### Mean nearest-neighbour distance and density of crystals that contain cerium

For 18 crystals that contain cerium, the table reports the mean nearest-neighbour distance and density, computed at the MACE-MPA-0 level in MACE 0.3.16. The mean atomic mass is determined by the formula and is therefore independent of the method used.

| crystal | mean atomic mass (u) | mean nearest-neighbour distance (Å) | density (g/cm³) |
|---|---|---|---|
| CeAuSb2 (P4/nmm) | 145.2 | 3.049 | 9.636 |
| CeS (rock salt) | 86.1 | 2.849 | 6.185 |
| CeAsS (P4/nmm) | 82.4 | 2.843 | 6.272 |
| CeTi2Ge2Sb (P4mm) | 83.8 | 2.785 | 6.510 |
| CeSeO (half-Heusler) | 78.4 | 2.755 | 6.063 |
| CePt2Si2 (P4/nmm) | 117.3 | 2.606 | 10.883 |
| CePtSi2 (Cmcm) | 97.8 | 2.600 | 8.561 |
| CeGa2Ni2 (I4/mmm) | 79.4 | 2.556 | 7.628 |
| CeIr2P2 (P4/nmm) | 117.3 | 2.534 | 11.659 |
| CeIrSi3 (I4mm) | 83.3 | 2.516 | 7.842 |
| CeNi4Si (Cmmm) | 67.2 | 2.457 | 8.087 |
| CeO (R3m) | 78.1 | 2.347 | 6.492 |
| BaNaCeSbO6 (F-43m) | 51.8 | 2.231 | 5.648 |
| Ce2ZrCoO6 (Fm-3m) | 52.6 | 2.160 | 6.652 |
| CeGa2PbO6 (R32) | 58.3 | 2.075 | 7.994 |
| CeCO (C2/m) | 56.0 | 1.997 | 6.165 |
| CeB5C (P4mm) | 29.5 | 1.795 | 5.140 |
| CeH3C3O6 (R3m) | 21.2 | 1.294 | 3.314 |

Within the table, the mean nearest-neighbour distance is largest for CeAuSb2, at 3.049 Å, and smallest for CeH3C3O6, at 1.294 Å. Crystals with a higher mean atomic mass tend to have a larger mean nearest-neighbour distance as well, although the relation is not strict. One case that departs from this is CeIr2P2, whose mean atomic mass of 117.3 u exceeds the 82.4 u of CeAsS, while its mean nearest-neighbour distance of 2.534 Å is smaller than the 2.843 Å of CeAsS.